### Point defects in crystals that contain scandium: defect formation energy, maximum atomic spin moment and outward shift of the neighbours

The table below gives the defect formation energy, maximum atomic spin moment and outward shift of the neighbours of 15 point defects in crystals that contain scandium, calculated with PBEsol in the unnamed plane-wave code.

```
crystal       crystal structure                                               defect  defect formation energy (eV)  max. spin moment of an atom (μB)  mean outward shift of neighbours (Å)
ScTaO4                     P2/c                  Ta-on-Sc antisite, cell of 24 atoms                          4.61                             0.379                                  -0.1
Sc2Al2InN5                  R3m                         In vacancy, cell of 39 atoms                          4.19                             0.159                                   0.1
Sc2Zn2GaInO8                 Cm           Sc vacancy (site 2 of 2), cell of 27 atoms                         11.69                             0.316                                   0.3
ScAl2N3                  P6_3mc  N vacancy (next to 1 Al and 3 Sc), cell of 47 atoms                          4.25                             0.086                                  -0.1
LuScSi2O7                    C2                         Si vacancy, cell of 32 atoms                         15.85                             0.903                                   0.1
ScAlN2                   Pna2_1            N vacancy (site 2 of 2), cell of 31 atoms                          4.74                             0.080                                   0.0
KMgScN2                   P-4m2                         Mg vacancy, cell of 39 atoms                          4.54                             0.203                                   0.2
Sc2Si2O7                   C2/m                  Sc-on-Si antisite, cell of 33 atoms                          2.70                             0.255                                   0.2
ScAl3Ga2N6                   Cm           Ga vacancy (site 1 of 2), cell of 35 atoms                          7.60                             0.452                                   0.2
SrSc2O4                    Cmcm                         Sc vacancy, cell of 41 atoms                         12.93                             0.504                                   0.2
ScRh                  CsCl type                         Rh vacancy, cell of 31 atoms                          2.42                             0.031                                   0.0
ScInCdO4                    R3m                         Cd vacancy, cell of 48 atoms                          5.48                             0.277                                   0.1
Sc2AlGaO6                    R3           Sc vacancy (site 1 of 2), cell of 39 atoms                         12.93                             0.394                                   0.1
ScAl3O6                      R3           Al vacancy (site 3 of 3), cell of 39 atoms                         11.92                             0.292                                   0.2
ScV2AgO7                     C2            O vacancy (site 3 of 4), cell of 32 atoms                          4.37                             0.584                                   1.0
```

The largest maximum atomic spin moment in the table belongs to the Si vacancy in LuScSi2O7, at 0.903 μB, and the smallest to the Rh vacancy in ScRh, at 0.031 μB. Crystals with a larger maximum atomic spin moment tend to have a higher defect formation energy as well.

The tendency does not hold for the O vacancy in ScV2AgO7 and the Al vacancy in ScAl3O6. Here the crystal with the larger maximum atomic spin moment, the O vacancy in ScV2AgO7 (0.584 μB against 0.292 μB), has the lower defect formation energy (4.37 eV against 11.92 eV). The mean maximum atomic spin moment is 0.434 μB for the 9 crystals that contain oxygen and 0.169 μB for the remainder. The defects considered carry no charge, and their energies assume that atoms are exchanged with the pure elements.